# Calculated electron affinity and band gap of films that contain hafnium

The electron affinity and band gap of 9 films that contain hafnium were calculated with PBEsol in Quantum ESPRESSO, and the results are collected in the following table.

```
crystal         crystal structure                    film  electron affinity (eV)  band gap (eV)
ZrHfO4(001)                  P2/c                   7.9 Å                     2.5            3.5
Hf3S2O4(100)                    –   8 Å, S at the surface                     5.1            1.5
BaLa2HfO6(001)             P2_1/c                  13.1 Å                     1.1            2.8
HfO2(110)                I4_1/amd                   4.2 Å                     2.5            2.9
Hf2N2O(100)                  C2/m                  17.8 Å                     2.9            2.0
HfTa2O6(11-20)              P-3m1                   7.2 Å                     3.9            0.3
Hf2SN2(11-20)            P6_3/mmc                   5.3 Å                     4.9            1.4
Hf3Se2O4(100)                   –  8 Å, Se at the surface                     4.9            0.8
HfTiO4(100)                 I-4m2                   9.7 Å                     4.1            2.3
```

Among these crystals, Hf3S2O4(100) has the largest electron affinity (5.1 eV) and BaLa2HfO6(001) the smallest electron affinity (1.1 eV). Band gap and electron affinity are negatively correlated in this set: crystals whose band gap is larger mostly have a smaller electron affinity. Compared with HfTa2O6(11-20), Hf3S2O4(100) combines a larger band gap (1.5 eV versus 0.3 eV) with a larger electron affinity (5.1 eV versus 3.9 eV), contrary to the tendency stated above.